Calculated with r2SCAN in GPAW, the work function and surface energy of 10 films that contain boron are collected in the table below.

<table>
<tr><th>crystal</th><th>crystal structure</th><th>film</th><th>work function (eV)</th><th>surface energy (J/m²)</th></tr>
<tr><td>LuB2(11-20)</td><td>P6/mmm</td><td>11.3 Å</td><td>3.441</td><td>2.6</td></tr>
<tr><td>ZrBeB(11-20)</td><td>P-6m2</td><td>8.5 Å</td><td>3.735</td><td>3.0</td></tr>
<tr><td>V3B2(100)</td><td>P4/mbm</td><td>5.7 Å</td><td>4.069</td><td>4.1</td></tr>
<tr><td>ZrB2(10-11)</td><td>P6/mmm</td><td>10.8 Å</td><td>4.095</td><td>3.0</td></tr>
<tr><td>MoB(001)</td><td>Cmcm</td><td>10.7 Å</td><td>4.253</td><td>3.6</td></tr>
<tr><td>W2B(101)</td><td>I4/mcm</td><td>9.0 Å</td><td>4.338</td><td>3.5</td></tr>
<tr><td>CoNiB2(001)</td><td>P2_1/m</td><td>16.0 Å</td><td>4.611</td><td>2.4</td></tr>
<tr><td>MgAlB4(100)</td><td>Immm</td><td>6.1 Å</td><td>4.652</td><td>2.6</td></tr>
<tr><td>CaB6(110)</td><td>Pm-3m</td><td>11.7 Å</td><td>5.170</td><td>3.1</td></tr>
<tr><td>FeB2(100)</td><td>Pnma</td><td>11.9 Å</td><td>5.222</td><td>2.8</td></tr>
</table>

V3B2(100) has the highest surface energy, 4.1 J/m², while CoNiB2(001) has the lowest, 2.4 J/m². No clear link between the surface energy and the work function appears in these data.